**Defect formation energy and density of states near the Fermi level for a set of point defects in crystals that contain silicon**

Using PBEsol in VASP, I worked out the defect formation energy and density of states near the Fermi level for 15 point defects in crystals that contain silicon, and these calculated values make up the table below.

```
crystal     crystal structure                                                                        defect  defect formation energy (eV)  DOS within 0.4 eV of the Fermi level (states/eV per atom)
Zr6AlSiC4               P-6m2                                    Zr vacancy (site 1 of 3), cell of 35 atoms                           6.2                                                        0.3
WMoSi4                 P4/mmm                                           Si-on-Mo antisite, cell of 24 atoms                           5.3                                                        0.3
WSiC2                    P3m1                                                   W vacancy, cell of 35 atoms                           3.2                                                        0.3
TaW3Si8                P4/mmm                     Si vacancy (next to 5 Si, 2 Ta and 3 W), cell of 23 atoms                           3.1                                                        0.4
Si7C                     Amm2                                                   C vacancy, cell of 31 atoms                           2.4                                                        0.2
Ti3SiC2              P6_3/mmc                                                   C vacancy, cell of 47 atoms                           2.3                                                        0.3
Ti3PtSi4                   Pm                                    Ti vacancy (site 2 of 3), cell of 31 atoms                           1.9                                                        0.6
MnSi                    P2_13                                                  Mn vacancy, cell of 31 atoms                           1.9                                                        0.7
BaSi                     Cmcm                                                  Si vacancy, cell of 27 atoms                           1.7                                                        0.5
Ti2SiGe                  P2/m  Ge-on-Ti antisite, +1.5% biaxial strain in the (001) plane, cell of 24 atoms                           1.6                                                        0.6
Si2GeC                     Cm                                    Ge vacancy (site 2 of 3), cell of 23 atoms                           0.4                                                        0.2
Cr3Si                   Pm-3n                                           Si-on-Cr antisite, cell of 32 atoms                           0.3                                                        0.7
CaLi4MgSi2                R3m                                                  Mg vacancy, cell of 31 atoms                           0.2                                                        0.3
Ni3PtSi4                   Pm                             Pt-on-Ni antisite (site 3 of 3), cell of 32 atoms                          −0.1                                                        0.3
Si3Ge2C                  P3m1                                            Si-on-C antisite, cell of 24 atoms                          −2.0                                                        0.1
```

Of the crystals in the table, the Zr vacancy in Zr6AlSiC4 has the highest defect formation energy (6.2 eV) and the Si-on-C antisite in Si3Ge2C has the lowest defect formation energy (−2.0 eV). I could not find a clear connection between the density of states near the Fermi level and the defect formation energy in these results. Taking the 3 crystals that contain tungsten on their own gives a mean defect formation energy of 3.9 eV, while the rest of the table averages 1.4 eV.